Computed density of states near the Fermi level and work function for films that contain titanium

The following table contains calculated density of states near the Fermi level and work function for 13 films that contain titanium. The calculations were done with LDA in SIESTA. Prior to these calculations, the crystal structures were relaxed with r2SCAN.

```
crystal         crystal structure    film  DOS within 0.2 eV of the Fermi level (states/eV per atom)  work function (eV)
Ti6NO(10-11)                P-31c   8.0 Å                                                        1.0               2.780
HfTi2CN2(010)                Imm2   4.3 Å                                                        0.5               2.954
HfTiN2(10-10)               P-3m1   3.6 Å                                                        0.5               3.095
Ti3Sn(10-11)             P6_3/mmc  10.3 Å                                                        1.4               3.182
Ti2AlO5(001)                 Cmcm  19.3 Å                                                        0.5               3.265
Hf2TiC3(10-10)              P-3m1  11.1 Å                                                        0.4               3.599
Ti3Pb(0001)              P6_3/mmc   9.5 Å                                                        1.6               4.078
TiNbAl2Ru(110)               I4mm   4.3 Å                                                        0.6               4.105
Ti2TaW3(11-20)               P3m1   4.5 Å                                                        1.5               4.358
TiGa3(111)             Cu3Au type   4.5 Å                                                        0.9               4.386
TiNbSi4(001)                 C2/m   7.2 Å                                                        0.5               4.437
TiTaSi4(100)                 C2/m  20.4 Å                                                        0.5               4.438
TiRu(110)               CsCl type   6.5 Å                                                        0.8               4.512
```

In this table I see no clear relation between the work function and the density of states near the Fermi level.